Crystals of space group P3m1 that contain hydrogen: calculated volume per atom, density and band gap

This table gives the volume per atom, density and band gap of 6 crystals of space group P3m1 that contain hydrogen, as obtained from PBE+D3(BJ) calculations carried out in VASP. The mean atomic mass is given for reference. It depends only on the formula and was not computed.

| crystal | volume per atom (Å³) | density (g/cm³) | band gap (eV) | mean atomic mass (u) |
|---|---|---|---|---|
| K2ZnSiH8 | 17.2 | 1.44 | 2.29 | 15 |
| ZnAg2SiH8 | 13.4 | 3.27 | 0.00 | 26 |
| CdH2O2 | 10.6 | 4.58 | 1.17 | 29 |
| BaAlGeH | 20.9 | 4.73 | 0.73 | 59 |
| ZnAu2SiH8 | 13.4 | 5.13 | 0.00 | 41 |
| VAsH | 12.6 | 5.59 | 0.00 | 42 |

The density is highest for VAsH (5.59 g/cm³) and lowest for K2ZnSiH8 (1.44 g/cm³). Looking down the table, one sees that the density mostly follows the mean atomic mass: crystals with a higher mean atomic mass usually have a higher density. BaAlGeH is an exception to this trend: its mean atomic mass is higher than that of ZnAu2SiH8 (59 u against 41 u), yet its density is lower (4.73 g/cm³ against 5.13 g/cm³). The lower density of BaAlGeH comes from the room its atoms take up: the volume per atom is 20.9 Å³, while that of ZnAu2SiH8 is 13.4 Å³. As density is mean atomic mass over volume per atom, this outweighs the heavier atoms of BaAlGeH. The mean density is 3.28 g/cm³ for the 3 crystals that contain zinc and 4.97 g/cm³ for all other entries.